For 14 crystals of space group R32, we calculated the Young's modulus, elastic constant C44 and elastic constant C12 with PET-MAD-S 1.6, using UPET, and the results are collected in the table below.

| crystal | Young's modulus (GPa) | C44 (GPa) | C12 (GPa) |
|---|---|---|---|
| TaV2N3 | 575 | 224.09 | 154.90 |
| TaNb2N3 | 496 | 209.61 | 134.19 |
| TiNb5N6 | 448 | 180.62 | 152.03 |
| HfNb5N6 | 432 | 175.19 | 150.65 |
| VMo2N3 | 374 | 132.10 | 185.65 |
| Ru11W | 356 | 124.61 | 177.30 |
| TaRu11 | 339 | 118.91 | 178.00 |
| NbRu11 | 323 | 113.38 | 176.09 |
| Hf3W3Sb2 | 202 | 89.43 | 118.95 |
| Ca2Si3B | 97 | 36.05 | 51.03 |
| Si5Sn | 42 | 20.86 | 47.65 |
| Au5Sn | 49 | 19.52 | 99.95 |
| GaInS3 | 72 | 18.48 | 81.31 |
| Ca3BBr3N2 | 31 | 11.05 | 11.82 |

Crystals with a higher elastic constant C12 tend to have a higher Young's modulus as well. Compare TaRu11 with TaNb2N3. The elastic constant C12 is higher for TaRu11 (178.00 GPa against 134.19 GPa), but the Young's modulus of TaRu11 is lower (339 GPa against 496 GPa).